**Films that contain titanium: minimum direct gap, ionisation energy and electron affinity**

We report minimum direct gap, ionisation energy and electron affinity of 10 films that contain titanium, all computed with PBE using CP2K. Before these calculations, each structure was relaxed with PBEsol.

| crystal | crystal structure | film | minimum direct gap (eV) | ionisation energy (eV) | electron affinity (eV) |
|---|---|---|---|---|---|
| TiO2(100) | P2_1/c | 14.1 Å | 2.3 | 7.6 | 5.33 |
| CsRbTiF6(11-20) | P3m1 | 6.0 Å | 5.0 | 7.5 | 2.52 |
| Ti2GeO6(001) | C2 | 17.8 Å | 3.4 | 7.0 | 3.64 |
| TiZnO3(11-20) | R-3 | 7.6 Å | 3.0 | 7.0 | 3.97 |
| Sc2TiSiO7(010) | Cm | 13.0 Å | 3.8 | 6.2 | 2.43 |
| TiSnSe4(110) | Imma | 10.4 Å | 0.5 | 5.7 | 5.20 |
| BaTiAg2Se4(010) | I222 | 11.2 Å | 0.7 | 5.5 | 4.81 |
| TiAg4S4(100) | I-42m | 8.8 Å | 0.7 | 5.3 | 4.75 |
| TiSiC2(10-10) | P6_3mc | 5.6 Å | 1.0 | 5.3 | 4.26 |
| KLaTi2O6(100) | I-42m | 5.5 Å | 3.2 | 5.0 | 1.89 |

Where the minimum direct gap is larger, the electron affinity is usually smaller. TiO2(100) and TiAg4S4(100) run against this trend. The minimum direct gap of TiO2(100) is larger (2.3 eV against 0.7 eV), but its electron affinity is larger (5.33 eV against 4.75 eV). The trend also fails for CsRbTiF6(11-20) versus KLaTi2O6(100), where the larger minimum direct gap of CsRbTiF6(11-20) (5.0 eV vs. 3.2 eV) is accompanied by a larger electron affinity (2.52 eV vs. 1.89 eV).